The table lists the density of states near the Fermi level and mean nearest-neighbour distance of 10 films that contain tungsten. All values were calculated with PBE in the unnamed plane-wave code.

```
crystal        crystal structure                     film  DOS within 0.2 eV of the Fermi level (states/eV per atom)  mean nearest-neighbour distance (Å)
W2Mo5(001)                     –  10 Å, Mo at the surface                                                      0.877                               2.6318
WSi3C4(11-20)               P3m1                    7.8 Å                                                      0.266                               1.8598
WB(110)                 I4_1/amd                    4.4 Å                                                      0.403                               2.0430
WMoC(100)                  I-4m2                    8.6 Å                                                      0.633                               2.0821
WMoSi4(100)                    –   9 Å, Mo at the surface                                                      0.479                               2.5412
TaW2N3(11-20)              P-6m2                    7.3 Å                                                      0.451                               2.1250
WAs2(110)                   C2/m                   12.4 Å                                                      0.558                               2.5527
WMoN2(100)                  Imm2                    8.6 Å                                                      0.584                               2.1228
VW2N3(010)                  Amm2                    7.1 Å                                                      0.496                               2.0828
TaW2(10-10)            CdI2 type                   15.8 Å                                                      0.700                               2.6947
```

The mean nearest-neighbour distance is largest for TaW2(10-10), at 2.6947 Å. It is smallest for WSi3C4(11-20), at 1.8598 Å. In most cases, a larger mean nearest-neighbour distance comes with a higher density of states near the Fermi level. An exception is WMoSi4(100). Its mean nearest-neighbour distance of 2.5412 Å is larger than the 2.0821 Å of WMoC(100). Its density of states near the Fermi level of 0.479 states/eV per atom is lower than the 0.633 states/eV per atom of WMoC(100).